Below you will find 7 films with (0001) faces, each with its ionisation energy and band gap as calculated in GPAW 26.7.0 with HSE06@PBE. The crystal structures themselves had been relaxed beforehand with a different method, PBEsol.

| crystal | crystal structure | film | ionisation energy (eV) | band gap (eV) |
|---|---|---|---|---|
| SiO2(0001) | P3_221 | 9.1 Å | 9.8 | 5.641 |
| Se2C5O8(0001) | – | 8 Å, Se at the surface | 5.7 | 2.644 |
| GeO2(0001) | P3_121 | 9.5 Å | 9.6 | 5.409 |
| Sr3GaN3(0001) | P6_3/m | 13.4 Å | 4.2 | 1.581 |
| Y2O3(0001) | P-3m1 | 5.8 Å | 7.6 | 5.636 |
| In2O3(0001) | R-3c | 7.2 Å | 7.9 | 3.006 |
| C(0001) | P6_3/mmc | 14.6 Å, H-capped | 3.7 | 2.971 |

- Of the crystals in the table, SiO2(0001) has the highest ionisation energy (9.8 eV) and C(0001) the lowest ionisation energy (3.7 eV).
- As a rough guide, the crystals whose band gap is larger are mostly also the ones whose ionisation energy is higher.
- The tendency does not hold for Y2O3(0001) and GeO2(0001). Although Y2O3(0001) has a larger band gap (5.636 eV against 5.409 eV), its ionisation energy (7.6 eV) is lower than that of GeO2(0001) (9.6 eV).
- In2O3(0001) and C(0001) have nearly the same band gap (3.006 eV and 2.971 eV), but their ionisation energy differs clearly: 7.9 eV against 3.7 eV.